The following table gives the formation energy and volume per atom of 13 crystals of space group C2/m. Every value in it was calculated with PBE in VASP 6.6.1.

\begin{tabular}{lrr}
\hline
crystal & formation energy (eV/atom) & volume per atom (Å³) \\
\hline
YSc9Ga2N12 & -1.52 & 11.59 \\
Zr4Hf3N7 & -1.76 & 11.93 \\
Zn2As2O7 & -1.28 & 12.50 \\
Ca2TiTeO6 & -2.42 & 12.91 \\
Ca2HfTeO6 & -2.55 & 13.76 \\
Ca2ZrTeO6 & -2.51 & 13.91 \\
FeNiP6 & -0.44 & 14.60 \\
BaCoCu9Si4 & -0.16 & 14.60 \\
Ga2Pt3Sb2 & -0.49 & 20.43 \\
TiMo2SnS8 & -0.66 & 20.86 \\
Cd5SeS4 & -0.49 & 21.39 \\
AlGaSe3 & -0.64 & 23.07 \\
SiGe2Sn & 0.07 & 25.70 \\
\hline
\end{tabular}

At one end of the range in volume per atom stands SiGe2Sn with 25.70 Å³, at the other YSc9Ga2N12 with 11.59 Å³. Where the volume per atom is larger, the formation energy is mostly higher as well. Compare Ca2HfTeO6 and YSc9Ga2N12. The volume per atom is 13.76 Å³ for Ca2HfTeO6 and 11.59 Å³ for YSc9Ga2N12, the formation energy -2.55 eV/atom and -1.52 eV/atom. Here the crystal with the larger volume per atom has the lower formation energy, contrary to the trend. AlGaSe3 and BaCoCu9Si4 break the tendency too. I get a larger volume per atom for AlGaSe3 (23.07 Å³, compared with 14.60 Å³ for BaCoCu9Si4), but the formation energy of AlGaSe3 is lower, at -0.64 eV/atom compared with -0.16 eV/atom. Consider Ca2TiTeO6 12.91 Å³, Ca2ZrTeO6 13.91 Å³, Ca2HfTeO6 13.76 Å³. Each step replaces an element by the next one down the same group, but the volume per atom does not follow a single direction. Splitting the table into the 4 crystals that contain oxygen and the rest, I find mean values of volume per atom of 13.27 Å³ and 18.24 Å³.